This table holds calculated mean nearest-neighbour distance, minimum optical phonon frequency and density for 17 crystals that contain arsenic. The calculations used optB88-vdW and were run in CP2K.

```
crystal    structure  mean nearest-neighbour distance (Å)  min. optical phonon at Γ (cm⁻¹)  density (g/cm³)
InPbAsI2       P-6m2                               3.0260                          -107.47              5.0
PbBiAsI2       P-6m2                               3.1340                           -49.87              5.3
ZnBiAsSe         R3m                               2.5969                            30.98              5.8
SrHg2As2        R-3m                               2.8195                            31.66              7.5
CdHgAsCl        P3m1                               2.6776                            31.78              5.6
CdSiAs2        I-42d                               2.4764                            40.22              4.8
In3As2P        I-4m2                               2.6481                            41.67              5.0
ZnTlAsSe         R3m                               2.5645                            48.30              6.2
Al3Ga2As5        R3m                               2.4850                            48.74              4.2
ScZnAsSe         R3m                               2.5266                            50.48              4.2
ZnCdAsCl        P3m1                               2.5643                            56.05              4.4
ZnInAsSe         R3m                               2.5401                            56.11              5.1
Al5As4P         Imm2                               2.4439                            79.03              3.4
AlGaSbAs        Pmm2                               2.5659                            81.72              4.5
AlAsN2          P3m1                               1.9377                            97.91              3.8
LiRh2As      Heusler                               2.5854                           158.92              9.0
TaAs         WC type                               2.6400                           231.65             11.9
```

The mean nearest-neighbour distance and the density tend to increase together in this table. The tendency does not hold for InPbAsI2 and LiRh2As. Here InPbAsI2 has the larger mean nearest-neighbour distance, 3.0260 Å against 2.5854 Å, but a lower density, 5.0 g/cm³ against 9.0 g/cm³. For PbBiAsI2 the mean nearest-neighbour distance is 3.1340 Å, the largest value here. For AlAsN2 it is 1.9377 Å, the smallest value. Imaginary phonon frequencies are given as negative numbers in this table. Where one appears, the structure is not stable in this form.